For 17 crystals that contain tin, the density and Fermi velocity were calculated with LDA. The calculations were performed with VASP 6.6.1, and the results are collected in the table.

```
crystal            density (g/cm³)  mean Fermi velocity (×10⁵ m/s)
Ge3Sn (Fm-3m)                6.943                            12.2
LiZnAuSn (F-43m)             9.660                            10.7
Cu2PdSn (P-6m2)              9.179                             7.7
NiCuAgSn (F-43m)            10.076                             8.8
Ni2CuSn (Heusler)            9.980                             6.5
SnN (rock salt)              7.953                             8.1
Co2CuSn (Heusler)           10.219                             2.6
AuSn (NiAs type)            11.898                            11.4
Ag3Sn (P-6m2)               10.124                            12.3
CuRh2Sn (Heusler)           11.447                             5.4
InAuSn2 (P-3m1)              9.148                             9.3
AlCu2Sn (P-6m2)              7.020                            10.9
SiGe2Sn (P2)                 6.281                            10.5
Ni2AuSn (F-43m)             12.663                             6.3
SiSnSb2 (R3m)                4.856                             4.5
LuPd2Sn (Heusler)           11.894                             5.6
ScPd2Sn (Heusler)            9.362                             4.9
```

The density ranges from 4.856 g/cm³ for SiSnSb2 to 12.663 g/cm³ for Ni2AuSn. When the crystals are compared by density, no consistent trend in the Fermi velocity is observed. A mean density of 10.842 g/cm³ is obtained for the 4 crystals that contain gold, compared with 8.872 g/cm³ for the rest. Although the densities of AuSn and LuPd2Sn are almost equal, at 11.898 g/cm³ and 11.894 g/cm³, their Fermi velocities are clearly different, at 11.4 ×10⁵ m/s and 5.6 ×10⁵ m/s.